Table of minimum direct gaps for crystals that contain strontium

For 8 crystals that contain strontium, minimum direct gaps were calculated with WC in Quantum ESPRESSO 7.5 and are tabulated below. The geometries come from an earlier PBE relaxation. Unlike the other columns, the mean atomic mass follows from the formula alone.

| crystal | mean atomic mass (u) | minimum direct gap (eV) |
|---|---|---|
| SrMg2N2 (P-3m1) | 33 | 1.66 |
| SrTiO3 (I4/mcm) | 37 | 1.92 |
| Ba2SrTi3O9 (P-3m1) | 43 | 1.96 |
| BaSr2Ti3O9 (P-3m1) | 40 | 2.04 |
| BaSrHf2O6 (P4/mmm) | 68 | 3.86 |
| SrHfO3 (Cmcm) | 63 | 3.99 |
| SrHfO3 (I4/mcm) | 63 | 4.10 |
| SrHfAl2O6 (Imm2) | 42 | 4.10 |

Averaged over the 4 crystals that contain hafnium, the minimum direct gap is 4.01 eV. For the rest it is 1.90 eV. A larger minimum direct gap mostly goes with a higher mean atomic mass. One case against the tendency is SrHfAl2O6 versus BaSrHf2O6: minimum direct gap 4.10 eV against 3.86 eV, but mean atomic mass 42 u against 68 u, so the mean atomic mass of SrHfAl2O6 is lower.